Calculated density and volume per atom of crystals of two elements

Calculated density and volume per atom (method r2SCAN+rVV10, code VASP 6.6.1) are tabulated for 11 crystals of two elements. No calculation is involved in the mean atomic mass. It is fixed by the formula.

| crystal | structure | density (g/cm³) | volume per atom (Å³) | mean atomic mass (u) |
|---|---|---|---|---|
| RuSe2 | P6_3/mmc | 7.0 | 20.45 | 86.34 |
| Ag2Te | P2_1/c | 8.4 | 22.58 | 114.45 |
| VCl3 | R-3 | 2.9 | 22.22 | 39.32 |
| ZrTe3 | P2_1/m | 6.7 | 29.58 | 118.51 |
| NbMo | P4/mmm | 9.2 | 16.99 | 94.43 |
| Al6Se7 | P2_1/m | 4.3 | 21.18 | 54.98 |
| MgC2 | rutile | 2.1 | 12.59 | 16.11 |
| ZnPt3 | Cu3Au type | 18.4 | 14.70 | 162.66 |
| GeTe2 | CdI2 type | 6.7 | 27.27 | 109.28 |
| AlPb | P4/mmm | 8.0 | 24.43 | 117.09 |
| KI | rock salt | 3.2 | 43.13 | 83.00 |

No systematic dependence of the volume per atom on the mean atomic mass is apparent. The volume per atom ranges from 12.59 Å³ for MgC2 to 43.13 Å³ for KI.